Computed band gaps: crystals that contain oxygen

For 14 crystals that contain oxygen, the band gaps were calculated with AM05. The calculations were run in VASP, and the results are collected in the table. The crystal structures had been relaxed with r2SCAN before these calculations. The mean atomic mass is not a calculated result but follows from the formula.

| crystal | structure | band gap (eV) | mean atomic mass (u) |
|---|---|---|---|
| W2MoO9 | Cmmm | 0.199 | 50.64 |
| TiWO4 | Pmmm | 0.000 | 49.28 |
| ZrO2 | Pca2_1 | 3.826 | 41.07 |
| SrNb3O6 | R3m | 0.000 | 46.23 |
| Sr2NbBiO6 | Amm2 | 3.382 | 57.31 |
| KSrNbSbO6 | F-43m | 0.000 | 43.74 |
| ZrHfPb2O6 | P4/mmm | 2.378 | 78.01 |
| KLaNb2O6 | P4/mmm | 0.000 | 45.98 |
| ZrNb2Pb3O9 | Cmmm | 0.000 | 69.51 |
| TiO2 | Pbcn | 2.569 | 26.62 |
| Cd2SnO4 | Pbam | 0.572 | 58.22 |
| Ba3ZrTi2O9 | P4mm | 1.798 | 49.53 |
| GeSnCO | P3m1 | 0.000 | 54.84 |
| Ca4Nb2O9 | P-3m1 | 3.035 | 32.67 |

When the mean atomic mass and the band gap are compared across the table, no consistent relation is found. Band gaps from AM05 are, as a rule, smaller than those obtained in measurements.